We consider 7 point defects in crystals that contain arsenic. Their distance to the site's neighbours, maximum atomic spin moment, change in volume per atom and density of states near the Fermi level, given in the table, are results of PBE calculations carried out in VASP.

```
crystal     crystal structure                      defect  mean distance to neighbours (Å)  max. spin moment of an atom (μB)  change in volume (%)  DOS within 0.4 eV of the Fermi level (states/eV per atom)
SrCo2As2               I4/mmm                      10% Si                             2.25                             0.570                -0.918                                                      0.721
Mn2As                  P4/nmm  Si-doped, cell of 24 atoms                             2.44                             3.095                -0.575                                                      0.689
NaFeAs                 P4/nmm   W-doped, cell of 24 atoms                             2.63                             1.914                -1.302                                                      0.732
CrNiAs                  P-62m  Pb-doped, cell of 27 atoms                             2.63                             3.062                 3.460                                                      0.598
BaMn2As2               I4/mmm  Pb-doped, cell of 25 atoms                             2.66                             2.325                 3.033                                                      0.750
MnNiCu2As2             P2_1/m                      25% Sb                             2.72                             3.454                 2.719                                                      0.526
BaCr2As2               I4/mmm  Cs-doped, cell of 25 atoms                             3.47                             2.462                 1.387                                                      0.663
```

The maximum atomic spin moment and the density of states near the Fermi level tend to move in opposite directions: where the maximum atomic spin moment is larger, the density of states near the Fermi level is mostly lower. The tendency does not hold in every case. Compare Pb-doped BaMn2As2 and SrCo2As2 with 10% Si: the former has the larger maximum atomic spin moment (2.325 μB against 0.570 μB), but its density of states near the Fermi level is higher (0.750 states/eV per atom against 0.721 states/eV per atom). For the 3 crystals that contain manganese, the mean maximum atomic spin moment amounts to 2.958 μB, compared with 2.002 μB for the remainder of the table.